The table below lists the effective electron mass and band gap of 9 crystals of four elements, which we calculate with GLLB-SC in GPAW. We relax the crystal structures with r2SCAN before these calculations. We take the mean atomic mass from the formula, not from the calculations.

| crystal | structure | mean atomic mass (u) | electron mass (mₑ) | band gap (eV) |
|---|---|---|---|---|
| Sr2HfTiO6 | Amm2 | 49.76 | 2.5 | 4.9 |
| Zn2Pb2SeS3 | P3m1 | 90.04 | 0.8 | 1.8 |
| BaSrTi2O6 | P4/mmm | 41.67 | 0.8 | 3.8 |
| GaH3NF3 | Aem2 | 17.97 | 0.6 | 9.0 |
| Ba2TiSnO6 | P4mm | 53.72 | 0.5 | 4.6 |
| CsKMgSe2 | P-4m2 | 70.85 | 0.4 | 4.0 |
| Ca2CdSe2F2 | P-4m2 | 55.50 | 0.3 | 3.6 |
| Cd4Bi6ICl | C2 | 155.49 | 0.3 | 0.6 |
| Zn4TeSe2S | P3m1 | 72.39 | 0.1 | 1.0 |

Crystals with a higher mean atomic mass mostly have a smaller band gap. The tendency does not hold for Ba2TiSnO6 and BaSrTi2O6. With 53.72 u against 41.67 u, Ba2TiSnO6 has the higher mean atomic mass, yet its band gap (4.6 eV) is larger than that of BaSrTi2O6 (3.8 eV). The band gap ranges from 0.6 eV for Cd4Bi6ICl to 9.0 eV for GaH3NF3.